Using SIESTA with WC, we calculated the maximum gap near the Fermi level and maximum atomic spin moment for 15 point defects in crystals that contain gallium. The table shows what came out. All structures used here had first been relaxed with PBEsol.

```
crystal,crystal structure,defect,max. gap near the Fermi level (eV),max. spin moment of an atom (μB)
AlGaAg2S4,I-4,"Ag-on-S antisite, cell of 32 atoms",1.1,0.2
GaAlN2,P3m1,"H interstitial, cell of 37 atoms",2.5,0.2
GaTe,–,"Ga-on-Te antisite, sheet, cell of 36 atoms",0.9,0.2
SrLaGaO4,I4mm,"Ga vacancy, cell of 34 atoms",3.1,0.3
GaSe,–,"Se-on-Ga antisite, sheet, cell of 36 atoms",0.8,0.4
Al3GaO6,R3,"Al vacancy (site 2 of 3), cell of 39 atoms",4.4,0.4
Ga2O3,R-3c,"Ga vacancy, cell of 39 atoms",2.5,0.4
AlGa2InO6,R3,"In vacancy, cell of 39 atoms",2.3,0.5
InGaZnO4,R3m,"Ga vacancy, cell of 27 atoms",1.4,0.5
GaInB2N4,I-4,"B vacancy (site 2 of 2), cell of 31 atoms",1.6,0.5
GaN,wurtzite,"N interstitial, cell of 37 atoms",0.4,0.5
LuGaO3,Cm,"Ga vacancy (4-fold site), cell of 29 atoms",2.4,0.6
Ga3AlN4,P-43m,"Al vacancy, cell of 31 atoms",1.7,0.6
GaF3,R-3c,"F interstitial, cell of 33 atoms",1.9,0.7
Ga2InAs3,I-4m2,"Ti-doped, cell of 30 atoms",0.6,0.8
```

For these crystals, the maximum atomic spin moment and the maximum gap near the Fermi level seem to vary independently of each other.